### Calculated lattice parameter a, formation energy and density for crystals of space group R3m that contain carbon

The following table covers 11 crystals of space group R3m that contain carbon and gives their lattice parameter a, formation energy and density as calculated with rev-vdW-DF2 in Quantum ESPRESSO 7.5. The calculations do not produce the mean atomic mass. The formula determines it.

```
crystal,a (Å),formation energy (eV/atom),density (g/cm³),mean atomic mass (u)
PtSiSnC,3.1191,0.0255,9.53,88
Ta2Si3Sn2C3,3.1304,0.5174,7.80,72
Au4GeC2,3.2125,1.1616,13.10,126
ZrBeTeC,3.3805,0.2461,5.95,60
SiPb6C3,3.4347,0.6940,9.64,131
Si4Ge4PbC,3.5686,0.3881,4.94,62
In4SnC2,3.5756,0.7171,6.64,86
Sc4GeC2,3.6605,-0.2918,3.55,39
HfSi4Ge4C,3.7216,0.2762,5.06,59
ZrSi4Ge4C,3.7342,0.2498,4.28,51
NbSi4Ge4C,3.8001,0.3380,4.33,51
```

The lattice parameter a ranges from 3.1191 Å for PtSiSnC up to 3.8001 Å for NbSi4Ge4C. A higher density usually goes with a smaller lattice parameter a in this set. One exception is Au4GeC2 compared with PtSiSnC. Its density is higher (13.10 g/cm³ against 9.53 g/cm³), while its lattice parameter a is larger (3.2125 Å against 3.1191 Å). Crystals that contain tin, 3 in all, average 3.2750 Å in lattice parameter a, against 3.5641 Å for the remainder.